The table lists 10 point defects in crystals that contain tin. For each, it gives the change in volume per atom and distance to the site's neighbours. All values were calculated with GFN1-xTB in tblite 0.8.0.

```
crystal,crystal structure,defect,change in volume (%),mean distance to neighbours (Å)
Ge3Sn,Pmn2_1,8.33% B,-6.27,2.1976
Si3Ge3Sn4,Imm2,12.5% Al,-4.84,2.5066
SiGe5Sn2,P3m1,"B-doped, cell of 32 atoms",-3.57,2.2544
SiGe4Sn,P3m1,"In-doped, cell of 24 atoms",-1.45,2.6742
Si5GeSn4,Cm,25% Sb,-0.88,2.6480
Si3Sn,P-4m2,25% In,-0.52,2.6498
GeSn,Imm2,20% As,-0.45,2.6377
SiGe2Sn,I-42d,"As-doped, cell of 32 atoms",-0.27,2.5542
Si3Ge4Sn,Amm2,"12.5% Bi, −2.4% biaxial strain in the (010) plane",1.74,2.7418
Ge4Sn,I-4m2,12.5% Sb,3.11,2.7141
```

Among these crystals, Ge4Sn with 12.5% Sb has the largest change in volume per atom. Ge3Sn with 8.33% B has the smallest one. The distance to the site's neighbours and the change in volume per atom tend to rise together. A larger distance to the site's neighbours usually comes with a larger change in volume per atom. Some crystals may not follow. An exception is In-doped SiGe4Sn compared with As-doped SiGe2Sn. Its distance to the site's neighbours is larger: 2.6742 Å versus 2.5542 Å. Its change in volume per atom is smaller: -1.45 % versus -0.27 %.